Table of degree of spin polarisation near the Fermi level, net spin moment per atom and density of states near the Fermi level, crystals of space group P4/mmm

Calculations with LDA (VWN) in FLEUR gave the degree of spin polarisation near the Fermi level, net spin moment per atom and density of states near the Fermi level shown here. The set covers 18 crystals of space group P4/mmm. Relaxation of the structures preceded these runs and used PBEsol. The column of mean atomic mass needs no calculation. The formula fixes it.

```json
[
  {"crystal": "FeCo6Sb", "degree of spin polarisation (%)": 36.69, "mean atomic mass (u)": 66.4, "net moment per atom (μB)": 1.137, "DOS within 0.2 eV of the Fermi level (states/eV per atom)": 1.52},
  {"crystal": "CoPd", "degree of spin polarisation (%)": 76.12, "mean atomic mass (u)": 82.7, "net moment per atom (μB)": 1.098, "DOS within 0.2 eV of the Fermi level (states/eV per atom)": 1.27},
  {"crystal": "FePdPt2", "degree of spin polarisation (%)": 44.18, "mean atomic mass (u)": 138.1, "net moment per atom (μB)": 1.055, "DOS within 0.2 eV of the Fermi level (states/eV per atom)": 1.25},
  {"crystal": "Fe2Pd5Pt", "degree of spin polarisation (%)": 50.60, "mean atomic mass (u)": 104.9, "net moment per atom (μB)": 1.055, "DOS within 0.2 eV of the Fermi level (states/eV per atom)": 1.08},
  {"crystal": "FeCu", "degree of spin polarisation (%)": 56.31, "mean atomic mass (u)": 59.7, "net moment per atom (μB)": 1.223, "DOS within 0.2 eV of the Fermi level (states/eV per atom)": 1.03},
  {"crystal": "FeCo2Pd", "degree of spin polarisation (%)": 65.13, "mean atomic mass (u)": 70.0, "net moment per atom (μB)": 1.567, "DOS within 0.2 eV of the Fermi level (states/eV per atom)": 0.93},
  {"crystal": "Ga2Fe6C", "degree of spin polarisation (%)": 51.45, "mean atomic mass (u)": 54.1, "net moment per atom (μB)": 1.095, "DOS within 0.2 eV of the Fermi level (states/eV per atom)": 0.87},
  {"crystal": "FeNi2Ge", "degree of spin polarisation (%)": 72.07, "mean atomic mass (u)": 61.5, "net moment per atom (μB)": 0.568, "DOS within 0.2 eV of the Fermi level (states/eV per atom)": 0.86},
  {"crystal": "CsTiICl2", "degree of spin polarisation (%)": 99.25, "mean atomic mass (u)": 75.7, "net moment per atom (μB)": 0.400, "DOS within 0.2 eV of the Fermi level (states/eV per atom)": 0.86},
  {"crystal": "FeNi2Pd", "degree of spin polarisation (%)": 63.33, "mean atomic mass (u)": 69.9, "net moment per atom (μB)": 1.145, "DOS within 0.2 eV of the Fermi level (states/eV per atom)": 0.84},
  {"crystal": "Mn6InSnC2", "degree of spin polarisation (%)": 40.26, "mean atomic mass (u)": 58.7, "net moment per atom (μB)": 0.717, "DOS within 0.2 eV of the Fermi level (states/eV per atom)": 0.81},
  {"crystal": "Mn6GaSnC2", "degree of spin polarisation (%)": 39.88, "mean atomic mass (u)": 54.2, "net moment per atom (μB)": 0.683, "DOS within 0.2 eV of the Fermi level (states/eV per atom)": 0.80},
  {"crystal": "NbCo2Ni", "degree of spin polarisation (%)": 36.21, "mean atomic mass (u)": 67.4, "net moment per atom (μB)": 0.163, "DOS within 0.2 eV of the Fermi level (states/eV per atom)": 0.79},
  {"crystal": "FeNi6Sb", "degree of spin polarisation (%)": 45.61, "mean atomic mass (u)": 66.2, "net moment per atom (μB)": 0.632, "DOS within 0.2 eV of the Fermi level (states/eV per atom)": 0.75},
  {"crystal": "LaMnCu2", "degree of spin polarisation (%)": 21.79, "mean atomic mass (u)": 80.2, "net moment per atom (μB)": 0.952, "DOS within 0.2 eV of the Fermi level (states/eV per atom)": 0.74},
  {"crystal": "FePd6Sb", "degree of spin polarisation (%)": 45.45, "mean atomic mass (u)": 102.0, "net moment per atom (μB)": 0.558, "DOS within 0.2 eV of the Fermi level (states/eV per atom)": 0.73},
  {"crystal": "BaYMn2O5", "degree of spin polarisation (%)": 9.90, "mean atomic mass (u)": 46.2, "net moment per atom (μB)": 0.821, "DOS within 0.2 eV of the Fermi level (states/eV per atom)": 0.37},
  {"crystal": "NbFePb2O6", "degree of spin polarisation (%)": 48.21, "mean atomic mass (u)": 65.9, "net moment per atom (μB)": 0.319, "DOS within 0.2 eV of the Fermi level (states/eV per atom)": 0.33}
]
```

The net spin moment per atom is largest for FeCo2Pd and smallest for NbCo2Ni. The two values are 1.567 μB and 0.163 μB. A higher density of states near the Fermi level usually goes with a larger net spin moment per atom in this table.

The trend fails for CsTiICl2 against LaMnCu2. Density of states near the Fermi level: 0.86 states/eV per atom and 0.74 states/eV per atom. Net spin moment per atom: 0.400 μB and 0.952 μB. The net spin moment per atom of CsTiICl2 is smaller despite the higher density of states near the Fermi level. The same break in the trend appears for FePdPt2 and FeNi2Pd. The density of states near the Fermi level of FePdPt2 (1.25 states/eV per atom) is higher than that of FeNi2Pd (0.84 states/eV per atom). Even so, the net spin moment per atom of FePdPt2 (1.055 μB) is smaller than that of FeNi2Pd (1.145 μB). Some of these crystals exist only on paper. Whether all of them can be made is not shown by calculations like these.